## Distance to the site's neighbours and change in volume per atom for point defects in crystals that contain aluminium

Here we collect 12 point defects in crystals that contain aluminium. For each one the table gives the distance to the site's neighbours and change in volume per atom, calculated with SevenNet-l3i5 using SevenNet.

```
crystal     crystal structure                      defect  mean distance to neighbours (Å)  change in volume (%)
Al3InN4                    Pm                     12.5% C                             2.00                 0.994
ScAlO3                    R32  Ti-doped, cell of 40 atoms                             2.07                -0.750
AlN                 rock salt   O-doped, cell of 32 atoms                             2.09                 1.749
VAl2Fe4W               P4/mmm  Zn-doped, cell of 32 atoms                             2.59                 0.818
AlGa5P6                  P3m1                      20% Sn                             2.59                 4.714
AlIn3S6                    R3  Sn-doped, cell of 30 atoms                             2.64                 0.417
Al4CuPt                P4/mmm  Ag-doped, cell of 24 atoms                             2.69                 1.584
AlGa3Sb4                 P3m1                      25% Sn                             2.70                -0.018
AlInSbAs                  R3m                    14.3% Si                             2.70                -0.218
Cr4AlCuTe8              F-43m  Sb-doped, cell of 28 atoms                             2.73                -0.427
AlCu                     C2/m  Ga-doped, cell of 30 atoms                             2.75                 0.178
AlCuPt2                P4/mmm  Pb-doped, cell of 32 atoms                             2.83                 2.181
```

Knowing the distance to the site's neighbours of one of these crystals tells you little about its change in volume per atom. Taking only the 4 crystals that contain copper, the mean distance to the site's neighbours comes to 2.75 Å. The rest of the table gives 2.42 Å. Compare Ti-doped ScAlO3 and O-doped AlN. Their distance to the site's neighbours is close (2.07 Å versus 2.09 Å), while their change in volume per atom is not (-0.750 % versus 1.749 %). The distance to the site's neighbours ranges from 2.00 Å for Al3InN4 with 12.5% C up to 2.83 Å for Pb-doped AlCuPt2.